## Data for point defects in crystals that contain gallium: calculated change in volume per atom, substitution energy and distance to the site's neighbours

We calculated the change in volume per atom, substitution energy and distance to the site's neighbours of 12 point defects in crystals that contain gallium with PBE. The calculations were run in Quantum ESPRESSO 7.5, and the results are collected in the table below.

```
crystal      crystal structure                      defect  change in volume (%)  substitution energy (eV)  mean distance to neighbours (Å)
GaIn3Br3                 Pm-3m  Sn-doped, cell of 28 atoms                 0.360                    -0.509                            3.092
Ti2GaCuO6                   R3  Hg-doped, cell of 40 atoms                 3.450                     3.755                            2.336
Sc2GaInN4               I4/mmm  Co-doped, cell of 32 atoms                -0.316                     1.116                            2.124
GaIn2As2P                 P3m1  Hg-doped, cell of 24 atoms                 1.557                     1.423                            2.649
Ga3In3As4P2               C222   N-doped, cell of 24 atoms                -4.148                     1.461                            2.185
GaN                   wurtzite  As-doped, cell of 36 atoms                 4.442                     2.852                            2.288
AlGa2InO6                   R3  Pb-doped, cell of 40 atoms                 1.635                     2.617                            2.331
GaP                zinc blende   S-doped, cell of 32 atoms                 1.077                     0.703                            2.478
Ga4PN3                   P-43m  Sb-doped, cell of 32 atoms                 6.131                     2.144                            2.528
Sc3GaN4                   Pmm2  Cd-doped, cell of 32 atoms                 1.809                     1.958                            2.333
Ga2O3                     R-3c  In-doped, cell of 40 atoms                 1.879                     0.991                            2.161
AlGaIn2O6                   R3  Cd-doped, cell of 40 atoms                 4.650                     6.492                            2.262
```

Broadly, the substitution energy follows the change in volume per atom: a larger change in volume per atom mostly goes with a higher substitution energy. S-doped GaP and N-doped Ga3In3As4P2 show an exception. The change in volume per atom is larger for S-doped GaP (1.077 %, against -4.148 % for N-doped Ga3In3As4P2), yet the substitution energy of S-doped GaP is lower: 0.703 eV against 1.461 eV. The defects are neutral, and their energies are for atoms exchanged with the pure elements.